## Films with (110) faces that contain nickel: work function and density of states near the Fermi level

r2SCAN+rVV10 calculations in VASP 6.6.1 gave the work function and density of states near the Fermi level listed here for 12 films with (110) faces that contain nickel. The geometries used here were relaxed with PBEsol beforehand.

| crystal | crystal structure | film | work function (eV) | DOS within 0.2 eV of the Fermi level (states/eV per atom) |
|---|---|---|---|---|
| Ni2IrRuSi4(110) | – | 8 Å, Ir at the surface | 5.074 | 0.5 |
| CoNi2RuSi4(110) | – | 8 Å, Co at the surface | 5.065 | 0.5 |
| CoNiSi2(110) | P4/mmm | 11.8 Å | 4.917 | 0.5 |
| NiRuSi2(110) | – | 8 Å, Ru at the surface | 4.807 | 0.5 |
| MnNi2Sn(110) | Heusler | 6.3 Å | 4.653 | 0.5 |
| FeNi(110) | P4/mmm | 8.7 Å | 4.652 | 0.8 |
| VNi2RuSi4(110) | – | 8 Å, V at the surface | 4.529 | 0.4 |
| MnFeCoNi(110) | Pmm2 | 4.0 Å | 4.526 | 0.7 |
| MnNi2Sb(110) | Heusler | 8.4 Å | 4.439 | 0.6 |
| Al5Ni2(110) | C2/m | 10.6 Å | 4.189 | 0.4 |
| TiNi2W(110) | P4/mmm | 3.7 Å | 4.166 | 1.1 |
| MgNi(110) | CsCl type | 12.8 Å | 4.043 | 0.5 |

Ni2IrRuSi4(110) has the largest work function in the table, 5.074 eV, and MgNi(110) the smallest work function, 4.043 eV. The density of states near the Fermi level says little about the work function in this set of crystals. Of the crystals, 5 contain silicon. Their mean work function is 4.878 eV, against 4.381 eV for the others.